For 6 crystals of space group Fmm2 that contain bromine, the maximum zone-centre phonon frequency without LO shift, lattice parameter c and density were calculated with PBE in GPAW 26.7.0, and the table gathers the results.

```
crystal	max. phonon at Γ, no LO shift (cm⁻¹)	c (Å)	density (g/cm³)
Rb2SnI3Br3	192.31	11.57	3.990
K2SnI3Br3	197.16	11.43	3.722
Na2SnI3Br3	204.52	12.74	3.138
Cs2Ag2IBr5	215.33	11.06	4.553
Cs2Cu2IBr5	277.15	10.66	4.393
Cs2Au2Br3Cl3	327.31	10.89	4.754
```

No other crystal in the table reaches the maximum zone-centre phonon frequency without LO shift of Cs2Au2Br3Cl3, 327.31 cm⁻¹, and none falls below that of Rb2SnI3Br3, 192.31 cm⁻¹. Sorting the table by lattice parameter c reveals a broad trend: crystals with a larger lattice parameter c mostly have a lower maximum zone-centre phonon frequency without LO shift. The rule does not hold for every pair. Na2SnI3Br3 has a larger lattice parameter c than Rb2SnI3Br3 (12.74 Å against 11.57 Å), yet a higher maximum zone-centre phonon frequency without LO shift (204.52 cm⁻¹ against 192.31 cm⁻¹). Averaged over the 3 crystals that contain tin, the maximum zone-centre phonon frequency without LO shift comes to 198.00 cm⁻¹. For the others it is 273.26 cm⁻¹.